Calculated elastic constant C33 and Poisson's ratio for crystals of space group P3m1

The table holds calculated elastic constant C33 and Poisson's ratio for 14 crystals of space group P3m1. All runs used MACE-MPA-0+D3(BJ) in MACE 0.3.16.

| crystal | C33 (GPa) | Poisson's ratio |
|---|---|---|
| Zn3Be2HgS6 | 168.58 | 0.336 |
| GeSeS | 44.81 | 0.311 |
| AlGa2AsP2 | 158.89 | 0.299 |
| BiPTe2 | 53.05 | 0.353 |
| Mg2ZnTe2S | 84.22 | 0.376 |
| Ge2SeS3 | 49.12 | 0.296 |
| ScInO3 | 46.43 | 0.314 |
| GaAlN2 | 370.95 | 0.251 |
| BeCdSeS | 155.60 | 0.333 |
| Zr5SeS9 | 48.65 | 0.279 |
| MgZn4Cd3O8 | 175.65 | 0.390 |
| Zn2TeSe | 103.91 | 0.335 |
| GaBP2 | 294.27 | 0.305 |
| Ga3In5Se8 | 46.56 | 0.277 |

In this table, the elastic constant C33 and the Poisson's ratio show no clear relation.